Table of volume per atom and density for crystals of space group P6_3/mmc that contain oxygen

I computed the volume per atom and density of 8 crystals of space group P6_3/mmc that contain oxygen at the MACE-MPA-0+D3(BJ) level with MACE 0.3.16, and the table below summarizes the values.

| crystal | volume per atom (Å³) | density (g/cm³) |
|---|---|---|
| AlCuO2 | 10.1 | 5.1 |
| LuGaO3 | 11.9 | 8.2 |
| NaAgCO3 | 12.9 | 4.1 |
| YAuO2 | 16.7 | 7.9 |
| SiO2 | 17.2 | 1.9 |
| GeO2 | 21.2 | 2.7 |
| TiO2 | 24.7 | 1.8 |
| SnO2 | 29.8 | 2.8 |

- SnO2 has the largest volume per atom in the table, at 29.8 Å³, while the smallest volume per atom, 10.1 Å³, belongs to AlCuO2.
- The density and the volume per atom mostly move in opposite directions in this table: a higher density usually goes with a smaller volume per atom.
- The tendency does not hold for SnO2 and SiO2. The density of SnO2 is higher (2.8 g/cm³, against 1.9 g/cm³ for SiO2). Its volume per atom is larger (29.8 Å³, against 17.2 Å³).
- The atoms of SnO2 are heavier on average than those of SiO2 (50.24 u against 20.03 u). That is why SnO2 is the denser crystal, despite its larger volume per atom.